Crystals of space group P2/m and their band gap, Poisson's ratio and shear modulus

This table gives band gap, Poisson's ratio and shear modulus for 17 crystals of space group P2/m. The values are not measured. They were calculated with PBE, using the unnamed code.

| crystal | band gap (eV) | Poisson's ratio | shear modulus (GPa) |
|---|---|---|---|
| TiVW2 | 0.000 | 0.3673 | 62.7 |
| NbVW2 | 0.000 | 0.3535 | 76.9 |
| Mg3Zn3N4 | 0.919 | 0.3228 | 40.4 |
| Mg3HgO4 | 0.200 | 0.3153 | 56.8 |
| NaLiSn4As4 | 0.000 | 0.3105 | 14.3 |
| Sr3Mg3N4 | 0.000 | 0.2936 | 32.2 |
| ZrHf3O8 | 3.752 | 0.2914 | 98.8 |
| Hf3GeO8 | 2.431 | 0.2870 | 102.0 |
| GeSn3O8 | 0.644 | 0.2856 | 89.8 |
| Ca3Mg3N4 | 0.347 | 0.2744 | 40.1 |
| Ti3GeO8 | 1.600 | 0.2698 | 112.2 |
| Pb4TeSeS2 | 0.316 | 0.2590 | 27.0 |
| Pb4Te2SeS | 0.614 | 0.2542 | 25.6 |
| Si3SnO8 | 2.756 | 0.2411 | 152.1 |
| Mg3ZnO4 | 2.716 | 0.2329 | 99.4 |
| TiSi3O8 | 1.213 | 0.2247 | 169.0 |
| Si3GeO8 | 3.533 | 0.2162 | 176.0 |

As a rule of thumb for this table, the larger the band gap, the higher the shear modulus. Not every pair of crystals follows it. Pb4Te2SeS and TiVW2 do not follow this tendency. Pb4Te2SeS has the larger band gap (0.614 eV against 0.000 eV), but its shear modulus is lower (25.6 GPa against 62.7 GPa). For the 9 crystals that contain oxygen, the mean band gap is 2.094 eV, compared with 0.275 eV for the others.